This table lists the mean nearest-neighbour distance and formation energy of 8 crystals that contain copper, which I calculated with SevenNet-0 in SevenNet. The mean atomic mass is not a result of the calculations. It follows directly from each formula.

```json
[
  {"crystal": "TaCo2Cu", "structure": "P4/mmm", "mean nearest-neighbour distance (Å)": 2.51, "mean atomic mass (u)": 90.6, "formation energy (eV/atom)": -0.06},
  {"crystal": "NiCu2Pt", "structure": "Cm", "mean nearest-neighbour distance (Å)": 2.54, "mean atomic mass (u)": 95.2, "formation energy (eV/atom)": -0.09},
  {"crystal": "GaCu3", "structure": "P6_3/mmc", "mean nearest-neighbour distance (Å)": 2.60, "mean atomic mass (u)": 65.1, "formation energy (eV/atom)": -0.10},
  {"crystal": "Ga2Cu2SeS3", "structure": "I4/mmm", "mean nearest-neighbour distance (Å)": 2.48, "mean atomic mass (u)": 55.2, "formation energy (eV/atom)": -0.20},
  {"crystal": "Al5Cu3Au2", "structure": "C2/m", "mean nearest-neighbour distance (Å)": 2.51, "mean atomic mass (u)": 71.9, "formation energy (eV/atom)": -0.28},
  {"crystal": "CsCu2Cl3", "structure": "Cmcm", "mean nearest-neighbour distance (Å)": 2.55, "mean atomic mass (u)": 61.1, "formation energy (eV/atom)": -1.04},
  {"crystal": "K2CuPbCl6", "structure": "Fm-3m", "mean nearest-neighbour distance (Å)": 2.74, "mean atomic mass (u)": 56.2, "formation energy (eV/atom)": -1.33},
  {"crystal": "TlCuF4", "structure": "R-3m", "mean nearest-neighbour distance (Å)": 2.08, "mean atomic mass (u)": 57.3, "formation energy (eV/atom)": -1.52}
]
```

On the whole, a higher mean atomic mass goes with a higher formation energy in this table. Compare CsCu2Cl3 with Ga2Cu2SeS3. With 61.1 u against 55.2 u, CsCu2Cl3 has a higher mean atomic mass, yet its formation energy of -1.04 eV/atom is lower than the -0.20 eV/atom of Ga2Cu2SeS3. I find the highest formation energy for TaCo2Cu (-0.06 eV/atom) and the lowest formation energy for TlCuF4 (-1.52 eV/atom). With mean atomic mass values of 55.2 u and 56.2 u, Ga2Cu2SeS3 and K2CuPbCl6 are almost alike in this respect. Their formation energy values, -0.20 eV/atom and -1.33 eV/atom, are not.